Comparing point defects in crystals that contain germanium by distance to the site's neighbours and change in volume per atom

This page gives calculated distance to the site's neighbours and change in volume per atom for 7 point defects in crystals that contain germanium. The calculations were done in VASP at the PBEsol level.

```
crystal	crystal structure	defect	mean distance to neighbours (Å)	change in volume (%)
Ge7Sn	P3m1	14.3% In	2.63	5.4
SiGe2Sn	P-4m2	25% Sb	2.73	6.8
SiGe	R3m	14.3% P	2.34	-1.8
Ge	diamond	6.25% P	2.45	0.0
SiGe15	P3m1	6.67% Bi	2.76	5.5
Si4Ge7Sn	P3m1	Sb-doped, cell of 36 atoms	2.65	2.3
Ge3N4	P6_3/m	Bi-doped, cell of 28 atoms	2.15	3.7
```

The largest change in volume per atom in the table belongs to SiGe2Sn with 25% Sb (6.8 %), the smallest change in volume per atom to SiGe with 14.3% P (−1.8 %). On the whole, the distance to the site's neighbours and the change in volume per atom go up together: a larger distance to the site's neighbours tends to come with a larger change in volume per atom. The trend breaks for Ge with 6.25% P and Bi-doped Ge3N4. Ge with 6.25% P has a distance to the site's neighbours of 2.45 Å and Bi-doped Ge3N4 one of 2.15 Å, yet the change in volume per atom is 0.0 % for Ge with 6.25% P and 3.7 % for Bi-doped Ge3N4, so smaller for Ge with 6.25% P. If we split the table, the 3 crystals that contain tin average 4.8 % in change in volume per atom, and the remaining ones 1.9 %.